The table lists mean nearest-neighbour distance and electronic permittivity for 6 crystals of space group P3m1. All values are calculated with PBEsol in VASP 6.6.1.

| crystal | mean nearest-neighbour distance (Å) | electronic relative permittivity |
|---|---|---|
| Cs3BiSbBr9 | 3.00 | 4.374 |
| Mg2SeS | 2.49 | 4.434 |
| MgCdS2 | 2.47 | 5.027 |
| Zn3BeSe4 | 2.36 | 6.883 |
| ScAl2InN4 | 1.97 | 5.964 |
| YAl2N3 | 1.95 | 6.156 |

Crystals with a higher electronic permittivity mostly have a smaller mean nearest-neighbour distance. An exception is Zn3BeSe4: its electronic permittivity is higher than that of ScAl2InN4 (6.883 against 5.964), yet its mean nearest-neighbour distance is larger (2.36 Å against 1.97 Å).